# Calculated surface energy, minimum direct gap and ionisation energy for films that contain tellurium

For 13 films that contain tellurium, surface energy, minimum direct gap and ionisation energy were calculated with LDA using Quantum ESPRESSO 7.5. The results are given below.

\begin{tabular}{lrrrrr}
\hline
crystal & crystal structure & film & surface energy (J/m²) & minimum direct gap (eV) & ionisation energy (eV) \\
\hline
Zr2TeSO2(100) & P2\_1 & 17.4 Å & 1.086 & 1.2 & 5.530 \\
BaCuTeF(100) & P4/nmm & 6.5 Å & 0.571 & 1.1 & 3.183 \\
Zn5TeSe4(11-20) & R3m & 6.0 Å & 0.499 & 1.8 & 5.701 \\
ZnTe(110) & zinc blende & 10.6 Å & 0.434 & 1.7 & 5.251 \\
Sb4Te3S3(010) & C2/m & 8.2 Å & 0.401 & 0.8 & 5.074 \\
ZnCd2Te2S(010) & Imm2 & 4.3 Å & 0.360 & 1.2 & 5.142 \\
CdTe(110) & zinc blende & 9.1 Å & 0.345 & 1.4 & 5.405 \\
MgCdTe2(11-20) & P3m1 & 4.5 Å & 0.336 & 2.5 & 5.963 \\
HgZnTe2(11-20) & R3m & 6.6 Å & 0.326 & 1.0 & 5.216 \\
Cd3Te2Se(11-20) & P3m1 & 4.5 Å & 0.309 & 1.8 & 5.575 \\
ZnHg4Te5(100) & Imm2 & 9.0 Å & 0.275 & 0.7 & 5.041 \\
HgCdTe2(11-20) & P3m1 & 9.1 Å & 0.265 & 1.1 & 5.348 \\
ScIn3Te4(100) & I-42m & 12.4 Å & 0.256 & 0.5 & 5.199 \\
\hline
\end{tabular}

Crystals with a higher ionisation energy mostly have a larger minimum direct gap as well. The tendency does not hold for ScIn3Te4(100) compared with BaCuTeF(100). Although the ionisation energy of ScIn3Te4(100) is higher (5.199 eV against 3.183 eV), its minimum direct gap, 0.5 eV, is smaller than the 1.1 eV of BaCuTeF(100).

Another exception occurs for Zr2TeSO2(100) relative to ZnTe(110). Ionisation energy: 5.530 eV for Zr2TeSO2(100), 5.251 eV for ZnTe(110), so the ionisation energy of Zr2TeSO2(100) is higher. Minimum direct gap: 1.2 eV for Zr2TeSO2(100), 1.7 eV for ZnTe(110), so the minimum direct gap of Zr2TeSO2(100) is smaller. The largest value of minimum direct gap is found for MgCdTe2(11-20), the smallest for ScIn3Te4(100). The two values are 2.5 eV and 0.5 eV. For the subset of 5 crystals that contain cadmium, the average minimum direct gap is 1.6 eV. The complementary subset averages 1.1 eV.